The table lists the lattice parameter c and mean nearest-neighbour distance of 10 crystals of space group P-42m that contain antimony, as calculated with SevenNet-0 in SevenNet. The column of mean atomic masses is taken from the formulas and does not stem from the calculations.

```
crystal     mean atomic mass (u)  c (Å)  mean nearest-neighbour distance (Å)
Mg5CdSb4                   72.10   6.68                                2.872
Zn2CdSb2                   97.34   6.72                                2.786
Zn5CdSb4                   92.64   6.09                                2.755
MgZn5Sb4                   83.82   6.42                                2.751
In4SbAs2P                  95.23   6.20                                2.661
In4SbAsP2                  89.74   6.24                                2.647
ZnCd2Sb2P4                 73.07   6.02                                2.580
Zn2CdSb2P4                 67.84   6.18                                2.569
Ga4SbAsP2                  67.19   5.77                                2.443
Al4SbAsP2                  45.82   5.75                                2.437
```

The mean nearest-neighbour distance is mostly larger where the lattice parameter c is larger. Against this trend, the mean nearest-neighbour distance of In4SbAsP2 (2.647 Å) is smaller than that of Zn5CdSb4 (2.755 Å), even though the lattice parameter c of In4SbAsP2 (6.24 Å) is larger than that of Zn5CdSb4 (6.09 Å).

Of all entries, the lattice parameter c is largest for Zn2CdSb2 (6.72 Å) and smallest for Al4SbAsP2 (5.75 Å). In the series Al4SbAsP2 5.75 Å, Ga4SbAsP2 5.77 Å, In4SbAsP2 6.24 Å, a single element is replaced by the next one down its group, and the lattice parameter c rises at each step.